Values of electron affinity, ionisation energy and minimum direct gap in films that contain hafnium

Here we report calculated electron affinity, ionisation energy and minimum direct gap for 8 films that contain hafnium. All values come from LDA calculations run in VASP. Structural relaxation was carried out separately, with r2SCAN, ahead of these calculations.

| crystal | crystal structure | film | electron affinity (eV) | ionisation energy (eV) | minimum direct gap (eV) |
|---|---|---|---|---|---|
| Y2HfO5(001) | Cmcm | 16.1 Å | 1.571 | 4.7 | 3.3 |
| Hf2N2O(001) | C2/c | 9.6 Å | 2.332 | 3.0 | 0.9 |
| Na2HfZnO4(010) | C2/m | 7.8 Å | 2.905 | 4.5 | 1.7 |
| ZrHfC2(10-10) | R-3m | 3.8 Å | 3.577 | 3.9 | 0.4 |
| HfSiO4(110) | I4_1/amd | 9.3 Å | 3.825 | 8.2 | 4.4 |
| HfNbO4(100) | P-42_1m | 9.6 Å | 4.327 | 4.8 | 0.5 |
| HfSnS4(110) | Imma | 10.3 Å | 5.352 | 6.4 | 1.1 |
| HfSnO4(010) | Pnc2 | 9.8 Å | 5.574 | 7.9 | 2.3 |

Looking at the electron affinity, the largest value belongs to HfSnO4(010) (5.574 eV) and the smallest to Y2HfO5(001) (1.571 eV). The electron affinity and the ionisation energy largely go together in this set: a larger electron affinity usually comes with a higher ionisation energy. One departure concerns ZrHfC2(10-10) and Y2HfO5(001). With 3.577 eV, ZrHfC2(10-10) has a larger electron affinity than Y2HfO5(001) with 1.571 eV, but its ionisation energy is lower: 3.9 eV compared with 4.7 eV.